For 6 crystals that contain sulfur I calculated the mean nearest-neighbour distance and effective hole mass with WC in SIESTA. The results are in the table that follows. Mean atomic mass is fixed by the formula, so it is not a result of these calculations.

```json
[
  {"crystal": "Na2Mg2CS", "structure": "P4mm", "mean atomic mass (u)": 23.1, "mean nearest-neighbour distance (Å)": 2.4628, "hole mass (mₑ)": 0.93},
  {"crystal": "BaCuSF", "structure": "P4/nmm", "mean atomic mass (u)": 63.0, "mean nearest-neighbour distance (Å)": 2.4970, "hole mass (mₑ)": 0.90},
  {"crystal": "MgS3", "structure": "P-42_1m", "mean atomic mass (u)": 30.1, "mean nearest-neighbour distance (Å)": 2.2198, "hole mass (mₑ)": 0.62},
  {"crystal": "ZnS", "structure": "R3m", "mean atomic mass (u)": 48.7, "mean nearest-neighbour distance (Å)": 2.3401, "hole mass (mₑ)": 0.41},
  {"crystal": "Zn3CdHgS5", "structure": "R3m", "mean atomic mass (u)": 66.9, "mean nearest-neighbour distance (Å)": 2.3867, "hole mass (mₑ)": 0.35},
  {"crystal": "Zn4Hg4Se3S5", "structure": "Cm", "mean atomic mass (u)": 91.3, "mean nearest-neighbour distance (Å)": 2.3921, "hole mass (mₑ)": 0.22}
]
```

In general, a higher mean atomic mass goes with a smaller effective hole mass in this set, with some exceptions. An example against the trend: BaCuSF has a higher mean atomic mass than MgS3, 63.0 u compared with 30.1 u, and still a larger effective hole mass, 0.90 mₑ compared with 0.62 mₑ.

The effective hole mass ranges from 0.22 mₑ for Zn4Hg4Se3S5 to 0.93 mₑ for Na2Mg2CS. Taking only the 3 crystals that contain zinc, I get a mean effective hole mass of 0.33 mₑ, compared with 0.82 mₑ for all other entries.